## Calculated substitution energy and maximum atomic spin moment of gold-doped crystals

The table lists the substitution energy and maximum atomic spin moment of 7 gold-doped crystals. All values were calculated with PBEsol in the unnamed plane-wave code.

```
crystal    crystal structure                      defect  substitution energy (eV)  max. spin moment of an atom (μB)
SmCu4Ag                F-43m  Au-doped, cell of 24 atoms                     -0.61                             5.455
MnNi               CsCl type  Au-doped, cell of 32 atoms                      0.62                             3.437
FeNi3             Cu3Au type  Au-doped, cell of 32 atoms                      0.77                             2.889
MnFeNi5Pt               Immm  Au-doped, cell of 32 atoms                      0.91                             3.208
BiFeO3                   R3c  Au-doped, cell of 40 atoms                      3.99                             3.545
Si2N2O                Cmc2_1  Au-doped, cell of 40 atoms                      9.97                             0.225
ZrO2                P4_2/nmc  Au-doped, cell of 48 atoms                     12.07                             0.329
```

In most cases, a higher substitution energy comes with a smaller maximum atomic spin moment. An exception is Au-doped BiFeO3. Its substitution energy of 3.99 eV is higher than the 0.77 eV of Au-doped FeNi3. Its maximum atomic spin moment of 3.545 μB is larger than the 2.889 μB of Au-doped FeNi3.

The defect energies assume neutral defects. Atoms are exchanged with the pure elements.